**Table of density and band gap for crystals that contain oxygen**

VASP 6.6.1 was used with r2SCANh to calculate density and band gap. The calculations cover 8 crystals that contain oxygen. The table below gives the results.

| crystal | structure | density (g/cm³) | band gap (eV) |
|---|---|---|---|
| LuSiO | R-3m | 7.4 | 1.34 |
| CeSnO4 | P4/mmm | 7.4 | 1.98 |
| CeO2 | fluorite | 7.2 | 3.09 |
| NbAlPb2O6 | Fm-3m | 8.7 | 3.80 |
| SrO | CsCl type | 5.8 | 4.08 |
| Ca2NbAlO6 | Fm-3m | 4.4 | 4.35 |
| La2O3 | P-3m1 | 6.6 | 5.09 |
| CaSiO3 | cubic perovskite | 4.3 | 5.86 |

The band gap ranges from 1.34 eV for LuSiO to 5.86 eV for CaSiO3. As a rule, the band gap is smaller in crystals whose density is higher. The tendency does not hold for every pair. For NbAlPb2O6, the density is higher than for LuSiO (8.7 g/cm³ and 7.4 g/cm³), but the band gap is larger (3.80 eV and 1.34 eV).